Cobalt-doped crystals, with calculated distance to the site's neighbours and substitution energy

The table lists 9 cobalt-doped crystals with their distance to the site's neighbours and substitution energy. All values were calculated with MACE-MPA-0 in MACE.

| crystal | crystal structure | defect | mean distance to neighbours (Å) | substitution energy (eV) |
|---|---|---|---|---|
| MnPt8 | I4/mmm | Co-doped, cell of 27 atoms | 2.764 | 0.087 |
| Os | hcp | Co-doped, cell of 36 atoms | 2.703 | 0.392 |
| Ru | fcc | Co-doped, cell of 27 atoms | 2.695 | 0.355 |
| TaRuSb | half-Heusler | Co-doped, cell of 24 atoms | 2.616 | 0.568 |
| Ni4Pt4Si5Ge3 | Pm | Co-doped, cell of 32 atoms | 2.572 | -0.120 |
| WSi2 | P6_222 | Co-doped, cell of 27 atoms | 2.562 | 0.079 |
| Mn2Al | I4/mmm | Co-doped, cell of 27 atoms | 2.439 | -0.033 |
| CaCu2SnSe4 | I-4 | Co-doped, cell of 32 atoms | 2.409 | 0.663 |
| FeS2 | Pa-3 | Co-doped, cell of 24 atoms | 2.288 | 0.307 |

In this table, the substitution energy does not follow the distance to the site's neighbours in any clear way. All defects are neutral. Their energies refer to atoms exchanged with the pure elements.